Calculated mean nearest-neighbour distance, effective hole mass and band gap for crystals that contain sodium

The table below lists the mean nearest-neighbour distance, effective hole mass and band gap of 12 crystals that contain sodium, calculated with PBE in VASP.

```
crystal,structure,mean nearest-neighbour distance (Å),hole mass (mₑ),band gap (eV)
Na2AlInSi4O12,C2,1.75,2.72,4.21
KNaH2S2,Pm,1.86,1.05,2.89
Na2SeO,P31m,2.11,2.19,0.58
NaSc2AgO4,C2/m,2.18,1.77,2.24
NaCrS2,C2/m,2.54,1.95,1.07
NaLaHf2S6,Amm2,2.55,0.74,0.89
Na3BiSbCl9,P3m1,2.65,0.71,2.54
Na2LaLuS4,C2/m,2.78,0.67,2.45
NaYS2,R-3m,2.80,0.58,2.31
Na4LiBr5,I4/mmm,2.90,1.35,4.07
Na5SrCaP3,I-4m2,3.03,0.85,0.65
NaBr,CsCl type,3.23,1.04,2.92
```

The crystals Na2AlInSi4O12 and Na2SeO mark the two ends of the range in band gap, with 4.21 eV and 0.58 eV, respectively. The band gap and the effective hole mass do not appear to be related in any systematic way for these crystals. With PBE, calculated band gaps tend to be smaller than the measured values.